### Densities of states near the Fermi level across crystals that contain selenium

Here we give the densities of states near the Fermi level for 17 crystals that contain selenium. These are calculated values, obtained with rev-vdW-DF2 in Quantum ESPRESSO 7.5. The mean atomic mass column needs no calculation, since it is fixed by the formula of each crystal.

| crystal | structure | mean atomic mass (u) | DOS within 0.2 eV of the Fermi level (states/eV per atom) |
|---|---|---|---|
| Lu2AlAuSe5 | P3m1 | 107.6 | 0.158 |
| Al2TeSe2 | R3m | 67.9 | 0.212 |
| CdSnSe2 | P4mm | 97.3 | 0.217 |
| SiPbSe3 | R3m | 94.4 | 0.235 |
| HfTiTe2Se2 | Pm | 106.6 | 0.331 |
| MoPbSe2S2 | Cm | 87.5 | 0.437 |
| TaWSe4 | P-6m2 | 113.4 | 0.441 |
| Ge3Te2Se2S2 | C2/m | 77.2 | 0.446 |
| TaWSe2S2 | P-6m2 | 97.8 | 0.483 |
| PtWSe4 | P2/m | 115.8 | 0.537 |
| In2Se3 | R3m | 93.3 | 0.551 |
| NiPt3Se4 | R3m | 120.0 | 0.557 |
| NbWTe2Se2 | P-6m2 | 115.0 | 0.590 |
| ReMoSe4 | P-6m2 | 99.7 | 0.616 |
| Ni2AsPSe6 | Cm | 69.7 | 0.709 |
| TiNbTeSe3 | P3m1 | 84.2 | 0.870 |
| NbTeSe | P6_3mc | 99.8 | 1.016 |

Of all the crystals in the table, NbTeSe has the highest density of states near the Fermi level (1.016 states/eV per atom) and Lu2AlAuSe5 has the lowest density of states near the Fermi level (0.158 states/eV per atom). Knowing the mean atomic mass of a crystal in this set tells us little about its density of states near the Fermi level. Compare ReMoSe4 (mean atomic mass 99.7 u, density of states near the Fermi level 0.616 states/eV per atom) with NbTeSe (mean atomic mass 99.8 u, density of states near the Fermi level 1.016 states/eV per atom). The mean atomic mass nearly agrees, while the density of states near the Fermi level does not.

Whether all of these crystals can be made is not something calculations of this kind can answer. Some of them exist only on paper.